Here we collect the Debye temperature and volume per atom of 8 crystals that contain niobium. The values come from calculations with PET-MAD-S 1.6, run in UPET.

| crystal | structure | elastic Debye temperature (K) | volume per atom (Å³) |
|---|---|---|---|
| NbMo3C2N2 | Pm | 694 | 10.6 |
| TaNb3N4 | Pmm2 | 630 | 10.9 |
| HfNbN2 | P4/mmm | 416 | 11.2 |
| Ta3NbN5 | Cm | 492 | 11.2 |
| ZrHfNbN3 | I4mm | 506 | 11.6 |
| NbAl10W | P321 | 491 | 15.5 |
| TaNb2AlW4 | P4/mmm | 323 | 16.5 |
| K6NbVSe8 | R3 | 132 | 31.9 |

There is an inverse trend between the Debye temperature and the volume per atom. Crystals with a higher Debye temperature mostly show a smaller volume per atom. ZrHfNbN3 and HfNbN2 go against this trend. ZrHfNbN3 has the higher Debye temperature of the two, 506 K against 416 K. Yet its volume per atom is larger: 11.6 Å³ against 11.2 Å³. The calculations say nothing about whether these crystals can be made. Some of them exist only on paper.